Calculated change in volume per atom and distance to the site's neighbours of fluorine-doped crystals

For 15 fluorine-doped crystals, the table gives the change in volume per atom and distance to the site's neighbours as we calculate them with SevenNet-0, using SevenNet.

| crystal | crystal structure | defect | change in volume (%) | mean distance to neighbours (Å) |
|---|---|---|---|---|
| SiO2 | P4_2/mnm | F-doped, −3.6% biaxial strain in the (001) plane, cell of 24 atoms | 2.565 | 1.9233 |
| V2Cd2O7 | C2/m | F-doped, cell of 33 atoms | 0.285 | 2.0135 |
| CaNi4O8 | R-3m | F-doped, cell of 26 atoms | 0.367 | 2.1111 |
| RuO2 | P4_2/mnm | F-doped, cell of 24 atoms | 0.992 | 2.1288 |
| PbTiO3 | Cmm2 | F-doped, +1% biaxial strain in the (110) plane, cell of 30 atoms | 0.408 | 2.1323 |
| YScTa2O8 | P2 | F-doped, cell of 24 atoms | 0.758 | 2.1565 |
| MgZn3O4 | P3m1 | F-doped, cell of 32 atoms | 1.958 | 2.2007 |
| Mg3ZnO4 | Pmm2 | F-doped, cell of 32 atoms | 1.691 | 2.2216 |
| MgZn2CdO4 | P3m1 | F-doped, cell of 32 atoms | 1.912 | 2.2322 |
| Hf3O | R-3c | F-doped, cell of 32 atoms | -0.094 | 2.2673 |
| Ba2SrZr2SnO9 | Cmmm | F-doped, cell of 30 atoms | 1.645 | 2.2838 |
| HfO2 | Pca2_1 | F-doped, cell of 24 atoms | 1.581 | 2.2998 |
| TaNb5N6 | Pmm2 | F-doped, cell of 24 atoms | 0.881 | 2.3659 |
| Zr2Ta5C7 | R-3m | F-doped, cell of 42 atoms | 1.046 | 2.5120 |
| BiSeO | I4/mmm | F-doped, cell of 30 atoms | 1.005 | 2.5131 |

For these crystals, the change in volume per atom tells us little about the distance to the site's neighbours: the two show no clear relation. The 3 crystals that contain tantalum have a mean distance to the site's neighbours of 2.3448 Å, the others one of 2.1940 Å. F-doped SiO2 gives the smallest distance to the site's neighbours we find in this table, 1.9233 Å, while F-doped BiSeO gives the largest distance to the site's neighbours, 2.5131 Å.